Below are calculated values for 10 crystals that contain sulfur. The table gives the minimum direct gap, density and volume per atom, computed with OFR2 in VASP.

```
crystal    structure  minimum direct gap (eV)  density (g/cm³)  volume per atom (Å³)
SiS2           I-42d                     3.22              2.4                  21.6
AlAgS2         I-42d                     2.07              4.0                  20.8
AlGaAg2S4        I-4                     1.61              4.4                  21.0
Zn6SeS5         P3m1                     1.79              4.4                  19.8
ScAgS2          P3m1                     2.05              4.4                  20.4
InCdPS           R3m                     0.84              4.8                  25.2
La2S3          P-3m1                     2.36              4.8                  25.8
Cu2HgSiS4      I-42m                     0.51              5.3                  19.0
ZrSO          P4/nmm                     0.92              5.7                  13.6
Pb2SeS        P4/mmm                     0.31              8.0                  27.2
```

The minimum direct gap ranges from 0.31 eV for Pb2SeS to 3.22 eV for SiS2. The density and the minimum direct gap tend to move in opposite directions. A higher density usually comes with a smaller minimum direct gap. La2S3 and AlGaAg2S4 break the tendency. With 4.8 g/cm³, La2S3 has a higher density than AlGaAg2S4, which has 4.4 g/cm³. Yet the minimum direct gap of La2S3, 2.36 eV, is larger than that of AlGaAg2S4, 1.61 eV.